We calculated the defect formation energy and maximum shift of a host atom of 13 titanium vacancies with PET-MAD-S 1.6, using UPET, and collect the results in the table below.

| crystal | crystal structure | defect | defect formation energy (eV) | max. shift of a host atom (Å) |
|---|---|---|---|---|
| Ti2CN | P4/mmm | Ti vacancy (next to 2 C and 4 N), cell of 31 atoms | 5.550 | 0.078 |
| Ti2AlC | P6_3/mmc | Ti vacancy, cell of 31 atoms | 5.099 | 0.090 |
| Ti3Se4 | P6_3/m | Ti vacancy, cell of 27 atoms | −0.855 | 0.092 |
| HfTi7N4 | Amm2 | Ti vacancy (site 3 of 4), cell of 23 atoms | 3.687 | 0.092 |
| Ti2NbAl5 | Pmm2 | Ti vacancy (next to 10 Al and 2 Ti), cell of 31 atoms | 2.024 | 0.118 |
| Ti6GaBSb | P-6 | Ti vacancy (14-fold site), cell of 26 atoms | 3.316 | 0.130 |
| ZrTiN2 | Cmmm | Ti vacancy (site 2 of 2), cell of 31 atoms | 3.129 | 0.138 |
| TiSi2 | Fddd | Ti vacancy, cell of 35 atoms | 2.469 | 0.148 |
| Ti2P | P-62m | Ti vacancy (11-fold site), cell of 26 atoms | 0.883 | 0.165 |
| Ti3MoSi4 | Pmmm | Ti vacancy (site 1 of 3), −1.5% biaxial strain in the (010) plane, cell of 31 atoms | 1.536 | 0.186 |
| Ba2TiNbO6 | P4/mmm | Ti vacancy, cell of 39 atoms | 4.880 | 0.301 |
| ZrTi3P2Te4 | – | Ti vacancy (site 3 of 3), sheet, cell of 19 atoms | 3.706 | 0.457 |
| Ti3Co3Si2Ge | P-62m | Ti vacancy, cell of 26 atoms | 3.085 | 0.471 |

The maximum shift of a host atom ranges from 0.078 Å for the Ti vacancy in Ti2CN to 0.471 Å for the Ti vacancy in Ti3Co3Si2Ge. The maximum shift of a host atom and the defect formation energy vary largely independently of one another in the present data.